Using VASP with LAK, I obtained minimum direct gaps for 14 crystals that contain tellurium. These are listed in the table. Before these calculations, I had relaxed the crystal structures with PBE+D3(BJ). The column with the mean atomic mass comes from the formulas, not from the calculations. These calculations do not show whether all of these crystals can be made, and some of them exist only on paper.

```json
[
  {"crystal": "Bi2Te3 (R-3m)", "mean atomic mass (u)": 160, "minimum direct gap (eV)": 0.6},
  {"crystal": "HgPbTeSe (P6_3mc)", "mean atomic mass (u)": 154, "minimum direct gap (eV)": 0.8},
  {"crystal": "Sb2Te3 (Pnma)", "mean atomic mass (u)": 125, "minimum direct gap (eV)": 0.7},
  {"crystal": "BiSbTeSe2 (R3m)", "mean atomic mass (u)": 123, "minimum direct gap (eV)": 0.7},
  {"crystal": "InBiTeSe2 (R3m)", "mean atomic mass (u)": 122, "minimum direct gap (eV)": 0.9},
  {"crystal": "Sb2Te2Se (R3m)", "mean atomic mass (u)": 116, "minimum direct gap (eV)": 0.2},
  {"crystal": "WTeS (P-3m1)", "mean atomic mass (u)": 114, "minimum direct gap (eV)": 1.7},
  {"crystal": "GaBiTeSe2 (R3m)", "mean atomic mass (u)": 113, "minimum direct gap (eV)": 1.1},
  {"crystal": "AlBiTeSe2 (R3m)", "mean atomic mass (u)": 104, "minimum direct gap (eV)": 1.0},
  {"crystal": "Mo2Te2SeS (P3m1)", "mean atomic mass (u)": 93, "minimum direct gap (eV)": 0.3},
  {"crystal": "Mo2TeSe3 (P3m1)", "mean atomic mass (u)": 93, "minimum direct gap (eV)": 1.1},
  {"crystal": "Sb2As2Te3S3 (Cm)", "mean atomic mass (u)": 87, "minimum direct gap (eV)": 0.3},
  {"crystal": "Ga2Sb2Te3S3 (Cm)", "mean atomic mass (u)": 86, "minimum direct gap (eV)": 0.6},
  {"crystal": "MoTeS (P-3m1)", "mean atomic mass (u)": 85, "minimum direct gap (eV)": 1.5}
]
```

Comparing the mean atomic mass with the minimum direct gap, I find no consistent pattern. The 5 crystals that contain antimony have a mean minimum direct gap of 0.5 eV. The others have a mean of 1.0 eV.